Computed mean nearest-neighbour distances of crystals of space group P3m1

Listed below are 7 crystals of space group P3m1 together with their mean nearest-neighbour distances. These quantities were computed with PBE, and the calculations were run in VASP 6.6.1. Of the quantities listed, the mean atomic mass alone is taken from the formula and not from the calculations.

```
crystal    mean atomic mass (u)  mean nearest-neighbour distance (Å)
Al3BiAs2                  73.30                                 2.53
AlGaBSb3                  78.80                                 2.50
HfNbCN                    74.35                                 2.28
Nb3Mo3CN5                 54.05                                 2.14
NaCu4S2O2                 41.48                                 2.10
TiC                       29.94                                 2.05
InPN2                     43.45                                 1.93
```

The largest mean nearest-neighbour distance in the table belongs to Al3BiAs2, with 2.53 Å. The smallest mean nearest-neighbour distance is that of InPN2, with 1.93 Å. Crystals with a higher mean atomic mass generally have a larger mean nearest-neighbour distance as well, although the relation is not strict. AlGaBSb3 and Al3BiAs2 do not follow the tendency. The mean atomic mass is 78.80 u for AlGaBSb3 and 73.30 u for Al3BiAs2, so higher for AlGaBSb3, while the mean nearest-neighbour distance of AlGaBSb3 (2.50 Å) is smaller than that of Al3BiAs2 (2.53 Å).